### Crystals of three elements: calculated mean nearest-neighbour distance and bulk modulus

The following table summarises calculated mean nearest-neighbour distance and bulk modulus for 8 crystals of three elements, obtained with PBE in SIESTA. Of the quantities in the table, the mean atomic mass is the one that follows from the formula rather than from a calculation.

| crystal | structure | mean nearest-neighbour distance (Å) | bulk modulus (GPa) | mean atomic mass (u) |
|---|---|---|---|---|
| ZnCuO2 | R3m | 1.97 | 138.2 | 40 |
| TiSiO4 | F-43m | 1.67 | 111.1 | 23 |
| KNiF3 | cubic perovskite | 2.20 | 76.0 | 31 |
| Si2GeSn | P4/mmm | 2.74 | 67.9 | 62 |
| NaZnH3 | cubic perovskite | 2.00 | 50.5 | 18 |
| Ti4SeS7 | R3m | 2.41 | 46.0 | 41 |
| Ba4SeS3 | Pm-3m | 3.26 | 40.7 | 91 |
| Cs4I3Cl | Im-3m | 3.88 | 15.3 | 118 |

The mean nearest-neighbour distance and the bulk modulus broadly move in opposite directions. Where the mean nearest-neighbour distance is larger, the bulk modulus is usually lower. A counterexample is provided by ZnCuO2, whose mean nearest-neighbour distance of 1.97 Å is larger than the 1.67 Å of TiSiO4, while its bulk modulus of 138.2 GPa is higher than that of TiSiO4, which is 111.1 GPa. For ZnCuO2 and NaZnH3, the mean nearest-neighbour distance takes almost the same value (1.97 Å and 2.00 Å), whereas the bulk modulus clearly does not (138.2 GPa and 50.5 GPa).